## Crystals that contain oxygen: calculated reflectances at 589 nm

Calculated values of the reflectances at 589 nm for 6 crystals that contain oxygen are summarized below. The calculations used G0W0+BSE as implemented in VASP. All structures used here were relaxed beforehand with HSE06. The mean atomic mass needs no calculation, since it follows from the chemical formula alone.

| crystal | mean atomic mass (u) | reflectance at 589 nm (%) |
|---|---|---|
| LaAlO3 (cubic perovskite) | 43 | 13.85 |
| BaO (NiAs type) | 77 | 14.23 |
| TiSnO3 (P4mm) | 43 | 17.48 |
| Li3BiO4 (I-43m) | 37 | 13.04 |
| PbTiO3 (P4mm) | 61 | 16.54 |
| LaYAl2O6 (P4/mmm) | 38 | 13.12 |

A higher mean atomic mass is mostly accompanied by a higher reflectance at 589 nm in this set, though not in every case. BaO runs against this trend. Its mean atomic mass is higher than that of TiSnO3 (77 u against 43 u), yet its reflectance at 589 nm is lower (14.23 % against 17.48 %). Of all entries, TiSnO3 shows the highest reflectance at 589 nm and Li3BiO4 the lowest, at 17.48 % and 13.04 % respectively.